Crystals that contain nitrogen and their computed static permittivity, electronic permittivity and volume per atom

Below are static permittivity, electronic permittivity and volume per atom of 9 crystals that contain nitrogen. They come from r2SCAN calculations run in the unnamed plane-wave code. The formula of each crystal fixes its mean atomic mass. The calculations play no part in it.

| crystal | structure | mean atomic mass (u) | static relative permittivity | electronic relative permittivity | volume per atom (Å³) |
|---|---|---|---|---|---|
| YSc2In2N5 | Immm | 48 | 47.7 | 8.7 | 12.565 |
| Sr2SiGeN4 | I-4 | 41 | 14.1 | 5.0 | 13.710 |
| ScAlN2 | Pna2_1 | 25 | 11.9 | 5.4 | 12.122 |
| Ge2SnN4 | P2_1/m | 46 | 11.2 | 5.2 | 13.709 |
| InAlN2 | P3m1 | 42 | 10.1 | 5.6 | 12.930 |
| Al2InN3 | P3m1 | 35 | 9.5 | 5.2 | 12.057 |
| Al2GaB5N8 | Pm | 18 | 9.4 | 4.7 | 7.689 |
| Mg2GeSnN4 | Pc | 37 | 9.2 | 5.1 | 12.819 |
| BeAl2SiN4 | I-42m | 18 | 8.6 | 4.3 | 9.402 |

As a tendency, a higher electronic permittivity goes with a higher mean atomic mass. The tendency does not hold for ScAlN2 and Sr2SiGeN4. ScAlN2 has a higher electronic permittivity (5.4 vs. 5.0). Its mean atomic mass is nonetheless lower (25 u vs. 41 u).

Of all entries, YSc2In2N5 has the highest electronic permittivity (8.7). BeAl2SiN4 has the lowest (4.3). For the 3 crystals that contain indium, the mean electronic permittivity is 6.5. For the rest it is 5.0.